**Films that contain silicon and their work function and density of states near the Fermi level**

Calculations with vdW-DF-C09 in SIESTA provided the work function and density of states near the Fermi level for the 13 films that contain silicon in the following table. The crystal structures were relaxed with PBE before these calculations.

| crystal | crystal structure | film | work function (eV) | DOS within 0.2 eV of the Fermi level (states/eV per atom) |
|---|---|---|---|---|
| NiSi(100) | Pnma | 5.2 Å | 4.88 | 0.71 |
| MoSi3C4(11-20) | P3m1 | 7.8 Å | 4.82 | 0.27 |
| CoNiSi2(100) | Pmn2_1 | 4.8 Å | 4.69 | 0.61 |
| NiIrSi2(100) | Pmn2_1 | 3.5 Å | 4.57 | 0.71 |
| HfVSi4(010) | Amm2 | 7.1 Å | 4.43 | 0.43 |
| NbPd2MoSi2(100) | Pmn2_1 | 7.4 Å | 4.38 | 0.73 |
| WSi2(110) | I4/mmm | 11.4 Å | 4.33 | 0.47 |
| Ta2NbSi6(001) | C222 | 13.2 Å | 4.20 | 0.67 |
| Ti2Si3Ge(100) | C2 | 8.5 Å | 4.16 | 0.48 |
| ZrHfSi4(100) | Pmma | 3.7 Å | 4.14 | 0.59 |
| ScVSi4(110) | F222 | 6.3 Å | 4.05 | 0.48 |
| TiSi(001) | Pnma | 10.0 Å | 3.91 | 0.86 |
| LaCoSi(100) | P4/nmm | 10.1 Å | 2.73 | 0.57 |

Between work function and density of states near the Fermi level, the table shows no evident trend. For density of states near the Fermi level, the extremes are TiSi(001) with 0.86 states/eV per atom and MoSi3C4(11-20) with 0.27 states/eV per atom.